What follows is a table of 7 crystals that contain copper. The density and mean nearest-neighbour distance in it were calculated at the PBEsol level with Quantum ESPRESSO 7.5.

```
crystal             density (g/cm³)  mean nearest-neighbour distance (Å)
CuAg2 (I4/mcm)               10.094                                 2.55
ZnCu (P4/mmm)                 8.733                                 2.54
SrCuPbO4 (I4mm)               7.910                                 2.06
Ni2CuTe4 (spinel)             7.429                                 2.54
Sc3Cu2AuSi3 (Amm2)            6.409                                 2.53
CuSe (Cmcm)                   6.236                                 2.34
Ga2CuSiN4 (P-6m2)             5.781                                 1.89
```

The mean nearest-neighbour distance ranges from 1.89 Å for Ga2CuSiN4 up to 2.55 Å for CuAg2. There is a general tendency for the mean nearest-neighbour distance to be larger when the density is higher, but it is a tendency, not a strict rule. SrCuPbO4 and Sc3Cu2AuSi3 go against the trend. The density is higher for SrCuPbO4 (7.910 g/cm³ versus 6.409 g/cm³), but the mean nearest-neighbour distance of SrCuPbO4 (2.06 Å) is smaller than that of Sc3Cu2AuSi3 (2.53 Å). These numbers do not show which of the crystals can be made. Some of them have so far only been described on paper.